# Mean nearest-neighbour distance, electron affinity and ionisation energy of films with (100) faces

We calculated the mean nearest-neighbour distance, electron affinity and ionisation energy of 13 films with (100) faces. The method was r2SCAN. The program was the unnamed code. The results are collected in the table below.

```
crystal          crystal structure    film  mean nearest-neighbour distance (Å)  electron affinity (eV)  ionisation energy (eV)
CsRbO2(100)                   Imm2   4.2 Å                                 2.10                   0.538                     2.0
TaZn2N3(100)                Cmc2_1   9.7 Å                                 1.93                   3.218                     5.8
SrS3(100)                     Aea2  16.9 Å                                 2.30                   3.240                     4.6
Sc4InN5(100)                  C2/m  18.4 Å                                 2.15                   3.279                     3.3
GeSn4Te5(100)                   I4   9.8 Å                                 2.88                   3.631                     4.6
Cd4HgTe4Se(100)               Imm2   6.8 Å                                 2.73                   3.842                     5.5
ZnHgSe2(100)                Pna2_1   3.6 Å                                 2.44                   4.002                     5.7
LaBiTeO2(100)                 I4mm   6.1 Å                                 2.45                   4.199                     4.6
GaAg2BS4(100)                  I-4  13.7 Å                                 2.13                   4.407                     5.9
GaInO3(100)                   C2/m  12.7 Å                                 1.90                   4.460                     6.9
CdHgS2(100)                 Pna2_1  10.8 Å                                 2.48                   4.670                     6.0
MgZn4O5(100)                  C2/m   4.3 Å                                 1.87                   4.869                     5.1
TiO2(100)                     Pbcn   9.1 Å                                 1.84                   5.262                     8.1
```

Let us start with the electron affinity. TiO2(100) has the largest electron affinity in the table, at 5.262 eV. CsRbO2(100) has the smallest, at 0.538 eV. A pattern appears when we sort by ionisation energy. As the ionisation energy becomes higher, the electron affinity mostly becomes larger. Some crystals may break the pattern. Be careful with this trend. For TaZn2N3(100), the ionisation energy is 5.8 eV and the electron affinity is 3.218 eV. For LaBiTeO2(100), the ionisation energy is 4.6 eV and the electron affinity is 4.199 eV. Here the higher ionisation energy comes with an electron affinity that is smaller.